Below are the ionisation energy, electron affinity and minimum direct gap of 10 films that contain zinc. They come from PBE calculations in CP2K. All geometries had been optimized with PBEsol before this work.

```
crystal           crystal structure    film  ionisation energy (eV)  electron affinity (eV)  minimum direct gap (eV)
MgZnO2(10-10)                  R-3m   5.2 Å                    4.10                    3.48                    0.616
Zn2GeO4(110)                  I-42d  12.6 Å                    7.48                    5.42                    2.189
ZnSe(11-20)                wurtzite   6.0 Å                    5.90                    3.54                    2.362
ZnSiN2(11-20)                   R3m   4.6 Å                    5.60                    4.51                    1.480
Zn2CdTe3(100)                 I-4m2   8.8 Å                    5.13                    3.45                    1.682
BaZnAsF(100)                 P4/nmm   6.3 Å                    3.48                    2.82                    0.929
ZnPbPF(100)                  P4/nmm   7.9 Å                    4.71                    3.47                    1.324
ZnCl2(100)                   Pna2_1  12.8 Å                    7.09                    3.88                    3.212
Zn3SeS2(11-20)                 P3m1   3.9 Å                    5.96                    3.21                    2.749
K2ZnCdBi2(11-20)              P-6m2   4.8 Å                    3.52                    2.52                    1.011
```

Zn2GeO4(110) has the largest electron affinity, 5.42 eV. K2ZnCdBi2(11-20) has the smallest electron affinity, 2.52 eV. The ionisation energy largely follows the electron affinity. Crystals with a larger electron affinity mostly show a higher ionisation energy. An exception is MgZnO2(10-10). Its electron affinity of 3.48 eV is larger than the 3.21 eV of Zn3SeS2(11-20). Its ionisation energy of 4.10 eV is lower than the 5.96 eV of Zn3SeS2(11-20). MgZnO2(10-10) and ZnSe(11-20) have nearly the same electron affinity, 3.48 eV and 3.54 eV. Their ionisation energies differ clearly: 4.10 eV and 5.90 eV.